Computed density of states near the Fermi level, work function and mean nearest-neighbour distance of films with (11-20) faces

Here are the density of states near the Fermi level, work function and mean nearest-neighbour distance for 7 films with (11-20) faces. All values were calculated with PBE, using VASP 6.6.1.

```
crystal         crystal structure   film  DOS within 0.2 eV of the Fermi level (states/eV per atom)  work function (eV)  mean nearest-neighbour distance (Å)
ZrNbN2(11-20)               P-6m2  7.7 Å                                                       0.66               3.812                                 2.13
In4CoAu(11-20)               R-3m  9.1 Å                                                       0.70               4.217                                 2.65
TiAs(11-20)              P6_3/mmc  9.1 Å                                                       0.80               4.230                                 2.50
NbSiC2(11-20)                 R3m  4.8 Å                                                       0.27               4.241                                 1.89
Re(11-20)                     hcp  9.7 Å                                                       0.71               4.391                                 2.58
Co2Pd(11-20)            CdI2 type  5.3 Å                                                       1.08               4.448                                 2.42
CoIr(11-20)                  R-3m  8.0 Å                                                       1.48               4.566                                 2.51
```

As a rule, a larger work function goes with a higher density of states near the Fermi level in this table, with some exceptions. Compare NbSiC2(11-20) and In4CoAu(11-20): the work function is larger for NbSiC2(11-20) (4.241 eV, against 4.217 eV), but the density of states near the Fermi level is lower (0.27 states/eV per atom, against 0.70 states/eV per atom).